### Maximum atomic spin moment and maximum gap near the Fermi level for a set of point defects in crystals that contain magnesium

We calculated maximum atomic spin moment and maximum gap near the Fermi level for 11 point defects in crystals that contain magnesium. The method was r2SCAN, and the program was VASP 6.6.1.

```
crystal      crystal structure                                                defect  max. spin moment of an atom (μB)  max. gap near the Fermi level (eV)
MgSiO3                    Cmcm                             B-doped, cell of 60 atoms                             0.487                               5.096
MgZnO2                    P3m1                            Cu-doped, cell of 48 atoms                             0.620                               1.200
MgGeO3                     R-3                            Na-doped, cell of 40 atoms                             0.103                               4.645
MgCdSn2O6                   R3                            Bi-doped, cell of 40 atoms                             0.153                               1.140
MgCdSe2                   P3m1                            Sb-doped, cell of 36 atoms                             0.238                               1.179
Mg2Zn3S5                   R3m                            As-doped, cell of 30 atoms                             0.344                               1.448
MgGeSnO5                  Amm2                             N-doped, cell of 48 atoms                             0.613                               2.033
MgCN2                     R-3m            close pair of Ge dopants, cell of 64 atoms                             0.534                               1.544
MgMnO3                     R-3                   Mg-on-Mn antisite, cell of 40 atoms                             2.789                               2.366
Mg2ZnCdS4                  R3m                             P-doped, cell of 32 atoms                             0.314                               1.882
Mg4AsBr3Cl2              P-62m  Mg vacancy (next to 2 As and 3 Br), cell of 29 atoms                             0.365                               1.481
```

The largest maximum atomic spin moment belongs to the Mg-on-Mn antisite in MgMnO3. The smallest belongs to Na-doped MgGeO3. In these data, the maximum atomic spin moment does not follow the maximum gap near the Fermi level in any clear way.